I have now computed volume per atom and density for 11 crystals of four elements with PET-MAD-S 1.6+D3(BJ), running UPET 0.3.1, and the results are collected in the following table. The column of mean atomic mass is derived from the formula of each crystal rather than calculated.

| crystal | structure | volume per atom (Å³) | density (g/cm³) | mean atomic mass (u) |
|---|---|---|---|---|
| TiSi2SnS8 | P-42m | 22.733 | 2.92 | 40 |
| Li6NbAsO8 | P2 | 8.645 | 4.05 | 21 |
| Na2SrSnO4 | P-6m2 | 15.613 | 4.21 | 40 |
| Sc2In2As3F3 | C2 | 21.591 | 4.62 | 60 |
| YScAlN3 | I4mm | 11.674 | 4.81 | 34 |
| Ga8Te2Se5S | P3m1 | 25.412 | 5.06 | 77 |
| As4Se3SI4 | Pm | 28.712 | 5.19 | 90 |
| AlIn2SbAs2 | Imm2 | 28.172 | 5.19 | 88 |
| In4TeSe2S | Cm | 30.075 | 5.36 | 97 |
| MgGe2SnN4 | Cm | 13.158 | 5.43 | 43 |
| Ga3In2SbAs4 | I-4m2 | 25.725 | 5.55 | 86 |

Among these results, Li6NbAsO8 has the smallest volume per atom (8.645 Å³) and In4TeSe2S the largest volume per atom (30.075 Å³). As far as I can see, the mean atomic mass tends to follow the volume per atom: where the volume per atom is larger, the mean atomic mass is usually higher too. The trend does not hold for TiSi2SnS8 and MgGe2SnN4. Although the volume per atom of TiSi2SnS8 is larger (22.733 Å³ compared with 13.158 Å³), its mean atomic mass of 40 u is lower than the 43 u of MgGe2SnN4. I split the table: the mean volume per atom is 28.066 Å³ for the 3 crystals that contain selenium and 18.414 Å³ for the remaining ones.